## Crystals of two elements: minimum direct gaps

For 16 crystals of two elements, we calculated the minimum direct gaps with LMBJ in VASP, and the results are listed in the table. Keep in mind that the structures were not relaxed with the same method: the relaxation was done with r2SCAN. The mean atomic mass follows from the formula of each crystal and was not calculated.

| crystal | structure | mean atomic mass (u) | minimum direct gap (eV) |
|---|---|---|---|
| CaO | rock salt | 28.0 | 5.76 |
| Sc2O3 | C2/m | 27.6 | 5.29 |
| In2O3 | C2/m | 55.5 | 3.20 |
| GeC | P6_3mc | 42.3 | 3.86 |
| Al2O3 | C2/m | 20.4 | 7.05 |
| GaSb | zinc blende | 95.7 | 0.78 |
| Ga2O3 | C2/m | 37.5 | 4.88 |
| CdSe | wurtzite | 95.7 | 1.99 |
| PbSe2 | Pbcn | 121.7 | 0.72 |
| CdO | wurtzite | 64.2 | 1.77 |
| BeO | wurtzite | 12.5 | 9.85 |
| Lu2O3 | C2/m | 79.6 | 5.99 |
| BaO2 | I4/mmm | 56.4 | 4.21 |
| BaO | P6_3/mmc | 76.7 | 4.14 |
| GaSb | wurtzite | 95.7 | 0.72 |
| SnS | Cmcm | 75.4 | 1.30 |

The series Al2O3 7.05 eV, Ga2O3 4.88 eV, In2O3 3.20 eV swaps one element for its heavier neighbour in the same group, and the minimum direct gap falls throughout. A higher mean atomic mass usually goes with a smaller minimum direct gap in this table. This is a tendency, and it has exceptions. The tendency does not hold everywhere. Take Lu2O3 and GeC: Lu2O3 has the higher mean atomic mass, 79.6 u against 42.3 u, but its minimum direct gap of 5.99 eV is larger than the 3.86 eV of GeC. Averaged over the 10 crystals that contain oxygen, the minimum direct gap is 5.21 eV, compared with 1.56 eV for the remaining ones.